Transverse speed of sound and maximum zone-centre phonon frequency without LO shift calculated for crystals that contain tin

Calculated values of the transverse speed of sound and maximum zone-centre phonon frequency without LO shift are reported for 10 crystals that contain tin. SevenNet was used throughout, with SevenNet-0 as the method.

```
crystal       structure  transverse speed of sound (km/s)  max. phonon at Γ, no LO shift (cm⁻¹)
Si2GeSn3Se12         P1                             1.358                                387.07
Sr3HfSn2O9       P4/mmm                             3.605                                746.23
Al4SnO8            C2/m                             4.290                                786.96
BaSnSO2          P4/mmm                             3.041                                431.49
Ti3SnPb2O9        P-3m1                             3.364                                757.77
Ni2AuSn3       P6_3/mmc                             1.544                                199.88
TaSn2BiO6           R-3                             1.780                                654.14
CdSnO3              R32                             2.551                                586.31
NiRuSn8           I-4c2                             1.269                                158.39
BaSn2PbO6        P4/mmm                             3.156                                674.46
```

A tendency for the maximum zone-centre phonon frequency without LO shift to be higher in crystals whose transverse speed of sound is higher can be seen in the table. A deviation is observed for BaSnSO2 compared with TaSn2BiO6. Its transverse speed of sound is higher (3.041 km/s against 1.780 km/s), but its maximum zone-centre phonon frequency without LO shift (431.49 cm⁻¹) is lower than that of TaSn2BiO6 (654.14 cm⁻¹).